The table below lists the calculated static permittivity, minimum direct gap, mean nearest-neighbour distance and refractive index of 8 crystals of three elements. All values were obtained with r2SCAN in the unnamed code.

| crystal | structure | static relative permittivity | minimum direct gap (eV) | mean nearest-neighbour distance (Å) | long-wavelength refractive index |
|---|---|---|---|---|---|
| GaAlN2 | C2/m | 28.9 | 2.9 | 2.0545 | 2.42 |
| LaScSe3 | Pnma | 22.7 | 1.6 | 2.7382 | 2.88 |
| ScVO4 | I4_1/a | 21.8 | 2.8 | 1.8040 | 2.35 |
| AlGaO3 | R3c | 12.0 | 4.9 | 1.8787 | 1.88 |
| Mg2TiO4 | spinel | 9.6 | 5.0 | 1.9084 | 1.89 |
| BeCd3S4 | I-42m | 9.1 | 2.1 | 2.2876 | 2.33 |
| CdZnS2 | P-4m2 | 9.0 | 1.9 | 2.3980 | 2.35 |
| LiInSe2 | I-42d | 8.3 | 2.1 | 2.5656 | 2.31 |

There is a broad tendency for the minimum direct gap to be smaller in crystals whose mean nearest-neighbour distance is larger. Compare Mg2TiO4 with ScVO4. The mean nearest-neighbour distance is larger for Mg2TiO4 (1.9084 Å against 1.8040 Å), but the minimum direct gap of Mg2TiO4 is larger (5.0 eV against 2.8 eV). The mean nearest-neighbour distance ranges from 1.8040 Å for ScVO4 up to 2.7382 Å for LaScSe3.